We ran PBEsol calculations in the unnamed plane-wave code for 14 films that contain nickel. The table shows the resulting mean nearest-neighbour distance and density of states near the Fermi level.

<table>
<tr><th>crystal</th><th>crystal structure</th><th>film</th><th>mean nearest-neighbour distance (Å)</th><th>DOS within 0.2 eV of the Fermi level (states/eV per atom)</th></tr>
<tr><td>NiPtSi(100)</td><td>I-4m2</td><td>7.8 Å</td><td>2.336</td><td>0.516</td></tr>
<tr><td>BeNi(110)</td><td>CsCl type</td><td>3.7 Å</td><td>2.203</td><td>0.394</td></tr>
<tr><td>NiPtGe(100)</td><td>Pmmn</td><td>9.8 Å</td><td>2.353</td><td>0.551</td></tr>
<tr><td>LaNiBP(100)</td><td>P4/nmm</td><td>12.1 Å</td><td>2.157</td><td>0.384</td></tr>
<tr><td>Ni2Pt(001)</td><td>–</td><td>12 Å, Ni at the surface</td><td>2.501</td><td>1.652</td></tr>
<tr><td>AlNi3(311)</td><td>Cu3Au type</td><td>5.3 Å</td><td>2.403</td><td>1.155</td></tr>
<tr><td>Mn2Ni5W3(110)</td><td>–</td><td>9 Å, Mn at the surface</td><td>2.521</td><td>0.974</td></tr>
<tr><td>NiPdSi4(11-20)</td><td>R-3m</td><td>7.9 Å</td><td>2.358</td><td>0.288</td></tr>
<tr><td>Fe5CoNi2(010)</td><td>Cmm2</td><td>9.6 Å</td><td>2.398</td><td>1.085</td></tr>
<tr><td>CaNiGe(100)</td><td>P4/nmm</td><td>8.3 Å</td><td>2.487</td><td>0.677</td></tr>
<tr><td>Ba3Ni3Cl4F14(11-20)</td><td>–</td><td>11 Å, Cl at the surface</td><td>2.009</td><td>0.322</td></tr>
<tr><td>Fe2Ni3Cu4(010)</td><td>–</td><td>11 Å, Fe at the surface</td><td>2.457</td><td>0.836</td></tr>
<tr><td>NiCu2Pt(010)</td><td>Cm</td><td>6.6 Å</td><td>2.463</td><td>0.975</td></tr>
<tr><td>NiSi2(111)</td><td>fluorite</td><td>18.7 Å</td><td>2.317</td><td>0.310</td></tr>
</table>

In this table, mean nearest-neighbour distance and density of states near the Fermi level tend to rise together. The tendency does not hold for NiPdSi4(11-20) compared with BeNi(110). NiPdSi4(11-20) has the larger mean nearest-neighbour distance, 2.358 Å against 2.203 Å. Its density of states near the Fermi level of 0.288 states/eV per atom is still lower than the 0.394 states/eV per atom of BeNi(110). The comparison of CaNiGe(100) with Fe5CoNi2(010) gives one more exception. Here CaNiGe(100) has the larger mean nearest-neighbour distance of the two, at 2.487 Å compared with 2.398 Å. But CaNiGe(100) has a lower density of states near the Fermi level, at 0.677 states/eV per atom compared with 1.085 states/eV per atom for Fe5CoNi2(010). The mean nearest-neighbour distance of Ni2Pt(001) (2.501 Å) is close to that of CaNiGe(100) (2.487 Å). The density of states near the Fermi level, however, is 1.652 states/eV per atom for Ni2Pt(001) and 0.677 states/eV per atom for CaNiGe(100). Mn2Ni5W3(110) has the largest mean nearest-neighbour distance here (2.521 Å). Ba3Ni3Cl4F14(11-20) has the smallest (2.009 Å).